## Point defects in crystals that contain selenium: computed defect formation energy, maximum shift of a host atom and maximum gap near the Fermi level

In the following table, 9 point defects in crystals that contain selenium are compared by their defect formation energy, maximum shift of a host atom and maximum gap near the Fermi level, each value calculated with r2SCAN in the unnamed plane-wave code.

```
crystal        crystal structure                                             defect  defect formation energy (eV)  max. shift of a host atom (Å)  max. gap near the Fermi level (eV)
Pb4TeSe3                    Cmmm                  Pb interstitial, cell of 33 atoms                          2.40                            1.4                                 0.2
Cd5SeS4                      R3m                   O interstitial, cell of 31 atoms                          0.13                            0.7                                 1.1
In2CuAgTe2Se2                 C2                  Se interstitial, cell of 33 atoms                          1.16                            1.3                                 0.4
Tl3AsSe3                     R3m                  Tl interstitial, cell of 29 atoms                          0.94                            0.7                                 1.0
Zn2SeS                       R3m                        S vacancy, cell of 27 atoms                          4.13                            0.7                                 2.1
WTeSe                          –                Se vacancy, sheet, cell of 35 atoms                          3.31                            0.2                                 1.2
Ga2HgSe4                     I-4  Se-on-Ga antisite (site 2 of 2), cell of 35 atoms                          3.60                            0.3                                 0.6
W4SeS7                         –   S vacancy (site 1 of 3), sheet, cell of 35 atoms                          3.12                            0.1                                 1.3
Li2In2SeS3                    C2   Se-on-S antisite (site 2 of 2), cell of 48 atoms                          0.23                            0.1                                 2.5
```

On the whole, a larger maximum gap near the Fermi level goes with a smaller maximum shift of a host atom in this table. An exception to the tendency is found in the O interstitial in Cd5SeS4 and the Se-on-Ga antisite in Ga2HgSe4, where the maximum gap near the Fermi level is larger for the O interstitial in Cd5SeS4 (1.1 eV versus 0.6 eV) while the maximum shift of a host atom of the O interstitial in Cd5SeS4 is larger (0.7 Å versus 0.3 Å). A mean maximum gap near the Fermi level of 1.8 eV is found for the 4 crystals that contain sulfur, compared with 0.7 eV for the others. With 2.5 eV, the Se-on-S antisite in Li2In2SeS3 shows the largest maximum gap near the Fermi level of the set, whereas the Pb interstitial in Pb4TeSe3, at 0.2 eV, shows the smallest maximum gap near the Fermi level.